The following table reports the band gap and density of 18 crystals that contain lithium. All values were computed at the PBE+D3(BJ) level with GPAW.

```
crystal              band gap (eV)  density (g/cm³)
Li3Hg (Fm-3m)                0.000             5.70
LiSbS2 (P4/mmm)              0.000             4.15
Li2O (antifluorite)          5.019             2.06
LiAlI4 (Pban)                2.876             4.04
LiCu2P2 (I4/mmm)             0.000             4.69
Li3Al2GaO6 (C2/m)            5.012             3.95
Li3Au (Fm-3m)                0.000             6.29
Li2PbSbN (P4/mmm)            0.000             6.81
LiAg (P4/mmm)                0.000             6.48
LiBiS2 (P4/mmm)              0.000             5.54
Sr2Li2Mg2O5 (P-3m1)          3.294             4.10
LiCu2 (P6/mmm)               0.000             6.12
LiGaO2 (P6_3/mmc)            2.736             4.04
LiICl2 (R-3m)                1.520             2.74
LiScS2 (P3m1)                0.706             2.37
LiHO (Pmc2_1)                4.656             1.71
Li2NbPS6 (R3)                0.687             2.82
Li2BiSbS4 (P4/mmm)           0.000             4.86
```

Of all entries, Li2PbSbN shows the highest density, 6.81 g/cm³, and LiHO the lowest, 1.71 g/cm³. The data indicate an inverse tendency: where the density is higher, the band gap is mostly smaller.

One departure from the trend involves Sr2Li2Mg2O5 and LiScS2: Sr2Li2Mg2O5 has the higher density of the two (4.10 g/cm³ versus 2.37 g/cm³) but the larger band gap (3.294 eV versus 0.706 eV). For the 5 crystals that contain oxygen, the mean density amounts to 3.17 g/cm³. The remaining crystals average 4.82 g/cm³. A similar density does not imply a similar band gap, as LiSbS2 (4.15 g/cm³, 0.000 eV) and Sr2Li2Mg2O5 (4.10 g/cm³, 3.294 eV) show.